Table of maximum atomic spin moment, formation energy and degree of spin polarisation near the Fermi level for crystals that contain nickel

The table lists the maximum atomic spin moment, formation energy and degree of spin polarisation near the Fermi level of 6 crystals that contain nickel, calculated with WC in SIESTA.

| crystal | max. spin moment of an atom (μB) | formation energy (eV/atom) | degree of spin polarisation (%) |
|---|---|---|---|
| FeNi (WC type) | 2.508 | 0.0092 | 53.10 |
| NiAgO2 (R-3m) | 0.651 | -0.6699 | 65.31 |
| NiAuO2 (R-3m) | 0.723 | -0.6242 | 65.32 |
| NiCuO2 (R-3m) | 0.785 | -0.7616 | 84.77 |
| MnInNi2 (Heusler) | 3.471 | -0.0635 | 34.45 |
| Mn3Zn4Ni (Cmmm) | 3.090 | -0.0295 | 48.42 |

Of the crystals listed, FeNi has the highest formation energy, at 0.0092 eV/atom, and NiCuO2 the lowest, at -0.7616 eV/atom. Crystals with a higher formation energy tend to have a lower degree of spin polarisation near the Fermi level, though not without exceptions. One departure from this is found for FeNi compared with MnInNi2. The formation energy is higher for FeNi (0.0092 eV/atom against -0.0635 eV/atom), but the degree of spin polarisation near the Fermi level is higher (53.10 % against 34.45 %).